Table of density, volume per atom and net spin moment per atom for crystals of two elements

The density, volume per atom and net spin moment per atom given here for 6 crystals of two elements came from MS1 calculations run in VASP 6.6.1. Unlike the other columns, the mean atomic mass came directly from the formula of each crystal.

\begin{tabular}{lrrrr}
\hline
crystal & density (g/cm³) & volume per atom (Å³) & net moment per atom (μB) & mean atomic mass (u) \\
\hline
MnCo (CsCl type) & 8.3 & 11.384 & 2.04 & 56.9 \\
FeNi (P4/mmm) & 8.7 & 10.971 & 1.71 & 57.3 \\
CoNi (CsCl type) & 8.8 & 11.050 & 1.29 & 58.8 \\
CoSb (P6/mmm) & 9.0 & 16.583 & 0.24 & 90.3 \\
CoNi (P4/mmm) & 9.3 & 10.555 & 1.21 & 58.8 \\
CoNi (R-3m) & 9.3 & 10.453 & 1.23 & 58.8 \\
\hline
\end{tabular}

The largest net spin moment per atom in the table belonged to MnCo (2.04 μB), the smallest to CoSb (0.24 μB). Where the net spin moment per atom was larger, the mean atomic mass was mostly lower.